This entry collects maximum atomic spin moment, gap between filled and empty levels and substitution energy for 9 point defects in crystals that contain chlorine. The values come from r2SCAN calculations carried out in GPAW.

```
crystal	crystal structure	defect	max. spin moment of an atom (μB)	gap between filled and empty levels (eV)	substitution energy (eV)
NaCl	rock salt	Se-doped, cell of 32 atoms	0.347	0.000	3.781
Na3ClO	Pm-3m	Se-doped, cell of 40 atoms	0.100	0.000	2.468
CsCl	rock salt	Te-doped, cell of 32 atoms	0.358	0.000	3.794
RbNiCl3	P6_3/mmc	Sb-doped, cell of 30 atoms	1.569	0.000	2.076
SrCl2	fluorite	S-doped, cell of 24 atoms	0.412	0.000	3.626
MnH4Cl2O2	C2/m	Se-doped, cell of 36 atoms	4.448	0.063	2.441
TlCl	Cmcm	Te-doped, cell of 24 atoms	0.269	0.195	2.825
CaH2CClO3	C2/m	Sc-doped, cell of 32 atoms	0.101	0.694	0.917
Rb2PtCl4	P4/mmm	Au-doped, cell of 28 atoms	0.434	0.723	0.802
```

Crystals with a larger gap between filled and empty levels generally have a lower substitution energy, though not without exception. Te-doped TlCl does not follow this pattern: its gap between filled and empty levels is larger than that of Sb-doped RbNiCl3 (0.195 eV against 0.000 eV), yet its substitution energy is higher (2.825 eV against 2.076 eV). The substitution energy is highest for Te-doped CsCl, at 3.794 eV, and lowest for Au-doped Rb2PtCl4, at 0.802 eV.